The maximum lasting d-shell moment and maximum instantaneous d-shell moment of crystals of space group P4/mmm from calculation

For 11 crystals of space group P4/mmm, the maximum lasting d-shell moment and maximum instantaneous d-shell moment were computed at the PBEsol+DMFT level with w2dynamics. The values are given in the table. The geometries were taken from an earlier relaxation with r2SCAN. The calculations assume a paramagnet at 600 K. Values of the mean atomic mass were taken from the formula of each crystal rather than from the calculations.

```
crystal   mean atomic mass (u)  max. lasting moment of a d shell (μB)  max. instantaneous moment of a d shell (μB)
Mn4In5Ni                    85                                    3.6                                        3.723
Mn3GaCo4                    59                                    3.3                                        3.546
Mn4Ga5Ni                    63                                    2.8                                        3.154
Mn4Al5Ni                    41                                    2.5                                        2.957
ZrVN2                       43                                    2.4                                        2.645
NbRh                        98                                    0.1                                        1.728
NbAl5Ni4                    46                                    0.1                                        1.717
TiAlCo2                     48                                    0.3                                        1.599
AlFe5Si4                    42                                    0.1                                        1.558
HfAlCo2                     81                                    0.3                                        1.414
SrCuO2                      46                                    0.2                                        0.753
```

The maximum instantaneous d-shell moment ranged from 0.753 μB for SrCuO2 to 3.723 μB for Mn4In5Ni. A larger maximum lasting d-shell moment was, as a rule, accompanied by a larger maximum instantaneous d-shell moment. The tendency did not hold for HfAlCo2 compared with NbRh: with a larger maximum lasting d-shell moment (0.3 μB against 0.1 μB), HfAlCo2 had a smaller maximum instantaneous d-shell moment, 1.414 μB against 1.728 μB. In the series Mn4Al5Ni 2.957 μB, Mn4Ga5Ni 3.154 μB, Mn4In5Ni 3.723 μB, where only one element changed down its group, the maximum instantaneous d-shell moment grew with each step. The 4 crystals that contain manganese had a mean maximum instantaneous d-shell moment of 3.345 μB, compared with 1.631 μB for the others.